This entry collects maximum atomic spin moment, density of states near the Fermi level and degree of spin polarisation near the Fermi level for 12 crystals of four elements. The values come from revTPSS calculations carried out in VASP. The crystal structures were relaxed beforehand with PBEsol. The mean atomic mass given for each crystal follows from its formula alone.

| crystal | max. spin moment of an atom (μB) | DOS within 0.2 eV of the Fermi level (states/eV per atom) | mean atomic mass (u) | degree of spin polarisation (%) |
|---|---|---|---|---|
| Co3Pd2PtSi3 (Amm2) | 0.8 | 0.8 | 74.3 | 54.46 |
| Ba2NiMoSe6 (Fm-3m) | 1.1 | 0.7 | 90.3 | 20.91 |
| Co3Pd3Si2Ge (Pm) | 1.3 | 0.7 | 69.4 | 49.38 |
| Zr2VRu3Si3 (Amm2) | 1.0 | 0.6 | 69.0 | 20.36 |
| Cr3PtTe3Se (P3m1) | 3.4 | 0.5 | 101.6 | 49.56 |
| BaZrFe2O6 (P4/mmm) | 2.3 | 0.5 | 43.6 | 60.89 |
| VNi2PtSi4 (Pm) | 0.8 | 0.5 | 59.5 | 0.19 |
| Ba2CaOsO6 (Fm-3m) | 1.3 | 0.5 | 60.1 | 84.46 |
| Sr2CoWO6 (Fm-3m) | 2.6 | 0.4 | 51.4 | 99.23 |
| Cr2Cu2AsP (P4mm) | 2.7 | 0.4 | 56.2 | 0.86 |
| SrFeCO2 (P4/mmm) | 2.2 | 0.3 | 37.5 | 5.04 |
| Ba2TaFeO6 (P4/mmm) | 3.6 | 0.2 | 60.7 | 52.50 |

Averaged over the 4 crystals that contain silicon, the maximum atomic spin moment is 1.0 μB, compared with 2.4 μB for the others. As a rule, though not always, a larger maximum atomic spin moment comes with a lower density of states near the Fermi level. The tendency does not hold for Co3Pd3Si2Ge and VNi2PtSi4. Although Co3Pd3Si2Ge has a larger maximum atomic spin moment (1.3 μB, against 0.8 μB for VNi2PtSi4), its density of states near the Fermi level of 0.7 states/eV per atom is higher than the 0.5 states/eV per atom of VNi2PtSi4.